Crystals that contain cobalt compared by formation energy and net spin moment per atom

Using PBEsol in VASP, we obtained the formation energy and net spin moment per atom of 9 crystals that contain cobalt. The table shows them. Unlike the other columns, the mean atomic mass needs no calculation. The formula gives it.

| crystal | structure | formation energy (eV/atom) | mean atomic mass (u) | net moment per atom (μB) |
|---|---|---|---|---|
| MnFeCo5Pt | Pmmm | 0.012 | 75.07 | 1.55 |
| MnFe3Co10 | P3m1 | 0.042 | 57.99 | 1.39 |
| MnFe2CoNi6Pd6 | I4mm | −0.029 | 76.01 | 1.06 |
| CoNi2Pd2 | I4mm | 0.042 | 77.83 | 0.73 |
| MnCoMo2Ge2 | P3m1 | −0.052 | 75.17 | 0.50 |
| Co8Sb3As | P4mm | 0.013 | 75.97 | 0.43 |
| Co3Pt2Re3 | P-6m2 | −0.029 | 140.70 | 0.32 |
| Li2FeCoO4 | C2/m | −1.617 | 24.08 | 0.12 |
| Ta2Co7Mo4 | R3m | −0.155 | 89.09 | 0.04 |

The net spin moment per atom ranges from 0.04 μB for Ta2Co7Mo4 to 1.55 μB for MnFeCo5Pt. The net spin moment per atom largely follows the formation energy. Crystals with a higher formation energy mostly show a larger net spin moment per atom. Compare CoNi2Pd2 with MnFeCo5Pt. The formation energy of CoNi2Pd2 is higher, at 0.042 eV/atom against 0.012 eV/atom. But its net spin moment per atom is smaller, at 0.73 μB against 1.55 μB. For the 4 crystals that contain manganese, the net spin moment per atom averages 1.12 μB. The remaining crystals average 0.33 μB.